### Band gap, electron affinity and ionisation energy in a set of films with (11-20) faces

For 9 films with (11-20) faces, the band gap, electron affinity and ionisation energy were calculated with HSE03 using VASP 6.6.1. The results are collected in the following table. The crystal structures had been relaxed with PBEsol beforehand.

```
crystal          crystal structure             film  band gap (eV)  electron affinity (eV)  ionisation energy (eV)
CdO(11-20)                wurtzite            3.6 Å            2.3                     4.5                    6.79
GaInSb2(11-20)                P3m1            6.7 Å            0.9                     4.3                    5.18
ZnSiN2(11-20)                  R3m            9.2 Å            2.1                     3.9                    6.04
In2CS(11-20)                  P3m1            3.8 Å            1.6                     3.8                    5.41
BN(11-20)                 wurtzite            3.8 Å            3.2                     3.7                    6.90
CdZnS2(11-20)                 P3m1            5.9 Å            3.2                     3.4                    6.63
Pb4SeS3(11-20)                R-3m            8.4 Å            1.7                     3.3                    4.92
Si3Ge2Sn(11-20)               P3m1  8.1 Å, H-capped            1.6                     3.2                    4.87
CdPbSeS(11-20)                 R3m            4.1 Å            2.5                     3.0                    5.50
```

Ordering the crystals by ionisation energy shows that the band gap mostly follows. Those with a higher ionisation energy usually have a larger band gap. The trend does not hold for all pairs. The ionisation energy of GaInSb2(11-20) is higher than that of Si3Ge2Sn(11-20) (5.18 eV against 4.87 eV), but its band gap is smaller (0.9 eV against 1.6 eV).